The values in this table are calculated elastic constant C11, bulk modulus and Poisson's ratio for 17 crystals that contain arsenic, obtained with PET-OMAD-S+D3(BJ) as implemented in UPET. The mean atomic mass is taken from the formula rather than from the calculations.

\begin{tabular}{lrrrr}
\hline
crystal & mean atomic mass (u) & C11 (GPa) & bulk modulus (GPa) & Poisson's ratio \\
\hline
Mg4AsBr5 (P-62m) & 57.2 & 40.5 & 32.46 & 0.3876 \\
Mg4AsCl5 (P-62m) & 34.9 & 50.9 & 38.54 & 0.3588 \\
In2SbAs (P-4m2) & 106.6 & 89.1 & 52.53 & 0.3135 \\
Ga4InSb3As2 (I-4m2) & 90.9 & 95.4 & 56.39 & 0.3048 \\
As2Te2S (R3m) & 87.4 & 88.5 & 58.64 & 0.3360 \\
Al2InSbAs2 (I-4m2) & 73.4 & 107.3 & 61.46 & 0.2975 \\
Al2SbAs (P3m1) & 62.7 & 101.5 & 62.19 & 0.2965 \\
Al2SbAs (P-4m2) & 62.7 & 111.5 & 62.39 & 0.2778 \\
In2AsP (P3m1) & 83.9 & 102.2 & 64.08 & 0.3155 \\
Ga5As4P (R3m) & 67.9 & 134.4 & 73.13 & 0.2734 \\
Al2AsP (R3m) & 40.0 & 140.2 & 79.77 & 0.2921 \\
Li2BiAsO6 (R3) & 39.4 & 224.1 & 82.15 & 0.2970 \\
Al5AsP4 (R3m) & 33.4 & 148.0 & 84.13 & 0.2907 \\
AlBAsN (P-6m2) & 31.7 & 394.2 & 84.54 & 0.3061 \\
Al3AsPN (P3m1) & 33.5 & 138.1 & 97.81 & 0.3311 \\
BAs (zinc blende) & 42.9 & 251.6 & 140.31 & 0.1874 \\
B5SbAs2P2 (I-4m2) & 38.8 & 299.2 & 142.12 & 0.2003 \\
\hline
\end{tabular}

The elastic constant C11 is highest for AlBAsN (394.2 GPa) and lowest for Mg4AsBr5 (40.5 GPa). Across the table, the bulk modulus tends to be higher in crystals whose elastic constant C11 is higher. Compare Li2BiAsO6 and Al3AsPN: the elastic constant C11 is 224.1 GPa for Li2BiAsO6 and 138.1 GPa for Al3AsPN, while the bulk modulus is 82.15 GPa and 97.81 GPa. So the crystal with the higher elastic constant C11 here has the lower bulk modulus. Averaged over the 3 crystals that contain boron, the elastic constant C11 is 315.0 GPa. For the rest it is 112.3 GPa.

Whether each of these crystals can be made is not shown by such calculations. Some exist only on paper.